# Results for crystals that contain silicon: minimum direct gap and effective electron mass

I ran r2SCAN calculations in VASP 6.6.1 for 10 crystals that contain silicon, and the table gives the resulting minimum direct gap and effective electron mass. Before these calculations, the structures were relaxed with a different method, PBE.

```
crystal        structure  minimum direct gap (eV)  electron mass (mₑ)
VCoSi       half-Heusler                    1.373                0.40
Si3GeO8             Immm                    4.171                0.40
Na2Si2O5          P4/mmm                    3.236                0.42
SiGeN2O               Cc                    4.237                0.42
YInSi2O7              C2                    4.091                0.47
ZrSi5N8             R-3m                    2.111                0.50
GeSiO3              Amm2                    3.308                0.57
HfSiO4              Ima2                    5.090                0.81
ZrHfSiGeO8           I-4                    4.754                1.79
TiSiO4              Pnc2                    3.067                2.34
```

The largest minimum direct gap in the table belongs to HfSiO4 (5.090 eV), and the smallest to VCoSi (1.373 eV). Within this table, knowing the effective electron mass of a crystal tells one little about its minimum direct gap. It should be kept in mind that such calculations do not show whether every one of these crystals can be made. Some are known only as hypothetical structures.